Below are band gap, mean nearest-neighbour distance and effective hole mass for 18 crystals that contain scandium. The values were computed with PBE, using VASP 6.6.1.

```
crystal            structure  band gap (eV)  mean nearest-neighbour distance (Å)  hole mass (mₑ)
Sc5GaN6                P-6m2            1.0                                2.132             0.3
Sc2AlGaSe6                R3            0.9                                2.604             0.4
YScInN3                 I4mm            0.7                                2.279             0.4
Sc3InN4                 R-3m            0.7                                2.270             0.4
Sc4AlGaN6               Pmmm            0.7                                2.167             0.4
Y2ScInN4               I-4m2            0.8                                2.333             0.4
Sc4InN5                 I4/m            1.0                                2.215             0.4
Y2ScInN4                  Cm            1.0                                2.321             0.6
Y2ScInN4                R-3m            0.8                                2.365             0.6
LaScO3      cubic perovskite            2.8                                2.207             0.7
ScAlO3                   R3m            4.0                                1.928             0.9
MgScTe2I               I-4m2            0.9                                2.863             1.1
YScAlN3                 P2_1            2.2                                1.999             1.2
YScAl2O6                P3m1            3.0                                2.032             1.3
LaYSc2O6               P-3m1            3.2                                2.129             1.7
CaSc2ZrO6                 R3            4.3                                2.095             2.3
Sc2SnPbO6                 R3            2.3                                2.118             2.9
LaYScSbO6                 R3            3.0                                2.207             4.1
```

- As a tendency, mean nearest-neighbour distance is smaller in crystals whose band gap is larger.
- Y2ScInN4 (Cm) and Sc4AlGaN6 depart from this. The band gap of Y2ScInN4 (Cm) is larger (1.0 eV against 0.7 eV), but its mean nearest-neighbour distance is larger (2.321 Å against 2.167 Å).
- A further exception is Sc2AlGaSe6. Its band gap of 0.9 eV is larger than that of Sc3InN4 (0.7 eV), but its mean nearest-neighbour distance of 2.604 Å is larger than the 2.270 Å of Sc3InN4.